The density and c-axis phonon-limited resistivity at 300 K in the following table are calculated values. They were obtained with r2SCAN in the unnamed code for 6 crystals that contain silicon.

\begin{tabular}{lrrr}
\hline
crystal & structure & density (g/cm³) & c-axis phonon-limited resistivity at 300 K (μΩ cm) \\
\hline
Cu3Si & I4/mmm & 7.832 & 6.92 \\
ZrCo2Si2 & I4/mmm & 6.635 & 7.49 \\
W2Si3Ge & P4mm & 10.506 & 9.65 \\
Pd2Si & P-62m & 9.459 & 18.00 \\
W2SiB & P-6m2 & 12.991 & 30.74 \\
TaMoSi & P-62m & 11.082 & 36.99 \\
\hline
\end{tabular}

The density and the c-axis phonon-limited resistivity at 300 K tend to move together in this table, although not every pair of crystals follows the pattern. Cu3Si and ZrCo2Si2 go against this tendency. The density is 7.832 g/cm³ for Cu3Si and 6.635 g/cm³ for ZrCo2Si2, so it is higher for Cu3Si, but the c-axis phonon-limited resistivity at 300 K of Cu3Si is lower: 6.92 μΩ cm compared with 7.49 μΩ cm.